For 9 crystals that contain carbon, the density and volume per atom were calculated with PET-OMAD-S, using UPET 0.3.1. The values are given in the table below. The mean atomic mass is included for reference. It is obtained from the formula, not from the calculations.

```
crystal	structure	density (g/cm³)	mean atomic mass (u)	volume per atom (Å³)
GeC	wurtzite	5.9	42	11.894
GeC	Iba2	6.1	42	11.451
Ta3WC4	C2/m	14.9	97	10.772
ZrSiC2	P6_3mc	4.5	36	13.239
HfTaCN	R3m	14.2	96	11.229
NaSeCN	R3m	2.4	32	21.729
SiGeC	Ima2	4.6	38	13.536
ZrHf2CN2	Immm	11.5	81	11.799
ZnPCN	Fdd2	2.9	31	17.708
```

The largest volume per atom in the table is found for NaSeCN (21.729 Å³), the smallest for Ta3WC4 (10.772 Å³). A larger volume per atom tends to go with a lower density in this table. This does not hold for SiGeC and ZrSiC2. The volume per atom of SiGeC is larger (13.536 Å³ against 13.239 Å³), but its density is higher (4.6 g/cm³ against 4.5 g/cm³). The 4 crystals that contain nitrogen have a mean volume per atom of 15.616 Å³, the others one of 12.178 Å³.